Calculation record: bulk modulus, minimum optical phonon frequency, shear modulus and longitudinal speed of sound of crystals of four elements

This table contains 15 crystals of four elements. For each, the bulk modulus, minimum optical phonon frequency, shear modulus and longitudinal speed of sound were calculated with MACE-MPA-0 in MACE.

```
crystal,bulk modulus (GPa),min. optical phonon at Γ (cm⁻¹),shear modulus (GPa),longitudinal speed of sound (km/s)
CaIrSO2 (P4/mmm),129.1,-333.16,49.02,5.490
SrHf2SnO6 (P4/mmm),167.1,-139.32,74.96,5.885
NaLaHf2O6 (Cmmm),158.8,-94.70,88.84,6.053
Ca8Bi3PO2 (Amm2),44.6,22.14,29.58,4.290
MgGe2SnO7 (C2),133.0,29.43,49.19,6.434
GeSnPbC (P3m1),61.4,33.89,12.97,3.252
Zn2AlAgTe4 (I-42m),41.1,38.26,17.00,3.489
TiNbPb2O6 (P4mm),57.7,38.45,26.51,3.446
CoNiPtSi6 (P3m1),162.0,43.79,38.54,5.850
Pd3PtSi3Ge (Pm),143.8,62.86,56.46,4.895
HfV5CN5 (P3m1),274.4,66.72,114.50,7.585
Ti3CoRuMo (P4mm),177.5,82.93,61.52,5.844
HfTaMoSi6 (P2),215.7,113.40,128.06,7.021
MgZrB2O6 (R-3),131.0,150.61,72.45,7.783
TiNbMoSi6 (P2),218.4,171.12,145.16,8.808
```

Of all entries, TiNbMoSi6 has the highest shear modulus (145.16 GPa) and GeSnPbC the lowest shear modulus (12.97 GPa). The longitudinal speed of sound and the shear modulus tend to rise together: where the longitudinal speed of sound is higher, the shear modulus is mostly higher as well. The tendency does not hold for CoNiPtSi6 compared with Pd3PtSi3Ge. Although the longitudinal speed of sound of CoNiPtSi6 is higher, at 5.850 km/s against 4.895 km/s, its shear modulus of 38.54 GPa is lower than the 56.46 GPa of Pd3PtSi3Ge. Likewise, MgGe2SnO7 has a higher longitudinal speed of sound than SrHf2SnO6 (6.434 km/s against 5.885 km/s) and still shows a lower shear modulus (49.19 GPa against 74.96 GPa). A mean shear modulus of 111.58 GPa is found for the 3 crystals that contain molybdenum, compared with 52.50 GPa for the rest. In the table of phonon frequencies, a negative value stands for an imaginary mode. Such a mode shows that the structure is unstable as given. Whether each of these crystals can be made is not settled by such calculations, and some of them exist only on paper.